## Crystals that contain phosphorus: calculated lattice thermal conductivity at 300 K, bulk modulus and longitudinal speed of sound

Using the unnamed code with PBEsol, lattice thermal conductivity at 300 K, bulk modulus and longitudinal speed of sound were calculated for 11 crystals that contain phosphorus. The table gives the results.

```
crystal               lattice thermal conductivity at 300 K (W/(m K))  bulk modulus (GPa)  longitudinal speed of sound (km/s)
B7Sb2As2P3 (R3m)                                                152.2               136.9                                7.86
AgSi2P3 (Imm2)                                                   12.9                95.1                                6.34
AlInBP3 (Cm)                                                     27.5                94.6                                6.71
Al2Ga2InP5 (Imm2)                                                28.1                81.7                                6.24
Al2Ga2SbP3 (Amm2)                                                22.1                73.8                                5.84
Cu2AgPSe4 (I-42m)                                                 0.8                70.4                                4.15
Al7Sb2As2P3 (R3m)                                                19.4                70.3                                5.93
Ga3In2As2P3 (R3m)                                                16.6                69.1                                4.96
In5AsP4 (Imm2)                                                   33.1                64.4                                4.62
CdSnAsP (I2_12_12_1)                                             10.9                59.2                                4.23
AlIn5As2P4 (P3m1)                                                10.9                58.7                                4.56
```

Between AlIn5As2P4 (58.7 GPa) and B7Sb2As2P3 (136.9 GPa) lies the whole spread of bulk modulus in this table. A higher bulk modulus tends to come with a higher longitudinal speed of sound in this set.

Cu2AgPSe4 and In5AsP4 go against this: Cu2AgPSe4 has the higher bulk modulus (70.4 GPa against 64.4 GPa), yet its longitudinal speed of sound is lower, 4.15 km/s against 4.62 km/s. Cu2AgPSe4 and Al7Sb2As2P3 have nearly the same bulk modulus (70.4 GPa and 70.3 GPa) but clearly different longitudinal speeds of sound: 4.15 km/s and 5.93 km/s.